Point defects in crystals that contain arsenic: defect formation energy and outward shift of the neighbours

Here we collect 6 point defects in crystals that contain arsenic and list their defect formation energy and outward shift of the neighbours. All values were calculated with MACE-MPA-0, using MACE.

```
crystal     crystal structure                                                                      defect  defect formation energy (eV)  mean outward shift of neighbours (Å)
In5Sb2AsP2                 Cm                                  In vacancy (site 2 of 5), cell of 29 atoms                          2.10                                -0.610
AlIn5As6                 P3m1                                  In vacancy (site 5 of 5), cell of 35 atoms                          2.27                                -0.342
GaAs                 wurtzite                                         Ga-on-As antisite, cell of 36 atoms                          0.63                                -0.013
SrNi2As2               I4/mmm  Ni-on-As antisite, +3% biaxial strain in the (001) plane, cell of 25 atoms                          1.48                                 0.170
In2SbAs                  R-3m                                                As vacancy, cell of 27 atoms                          0.32                                 0.359
Al5GaInAs7                 Cm                                  As vacancy (site 3 of 7), cell of 27 atoms                          2.27                                -0.411
```

Compare outward shift of the neighbours and defect formation energy and you find that the larger the outward shift of the neighbours, the lower the defect formation energy, in most but not all cases. A counterexample is the In vacancy in AlIn5As6, which has a larger outward shift of the neighbours than the In vacancy in In5Sb2AsP2 (-0.342 Å against -0.610 Å) and still a defect formation energy that is higher (2.27 eV against 2.10 eV). All defects here are neutral. Their energies refer to atoms exchanged with the pure elements.